Below are PET-OMat-S values of Debye temperature, shear modulus and elastic constant C44 for 13 crystals of three elements, obtained with UPET.

| crystal | structure | elastic Debye temperature (K) | shear modulus (GPa) | C44 (GPa) |
|---|---|---|---|---|
| Na5Sr2Bi3 | I4/mmm | 152.85 | 9.8 | 11.2 |
| RbCdBr3 | cubic perovskite | 159.63 | 10.2 | 8.0 |
| Mg2PtSn | P6_3/mmc | 261.56 | 34.1 | 32.6 |
| Fe2CoPd | I4/mmm | 332.42 | 48.7 | 84.0 |
| GdMgFe4 | F-43m | 335.21 | 47.5 | 53.6 |
| Co2CuAg | P-6m2 | 338.39 | 52.4 | 40.5 |
| TaVC2 | R3m | 366.01 | 53.9 | 49.9 |
| Fe5Cu4Pt | P4/mmm | 389.63 | 71.8 | 103.2 |
| ThAl8Pd4 | I4/mmm | 403.23 | 64.6 | 54.8 |
| Li2CuGe | F-43m | 416.18 | 42.0 | 68.7 |
| ZnSnN2 | P3m1 | 434.79 | 62.6 | 50.7 |
| NbAlRu2 | Heusler | 479.35 | 113.4 | 110.2 |
| MnSnO3 | R3c | 493.26 | 70.2 | 72.2 |

Extremes of Debye temperature: MnSnO3 at 493.26 K and Na5Sr2Bi3 at 152.85 K. Where the Debye temperature is higher, the shear modulus is usually higher too. One departure: Li2CuGe exceeds Co2CuAg in Debye temperature (416.18 K against 338.39 K), while its shear modulus of 42.0 GPa is lower than the 52.4 GPa of Co2CuAg.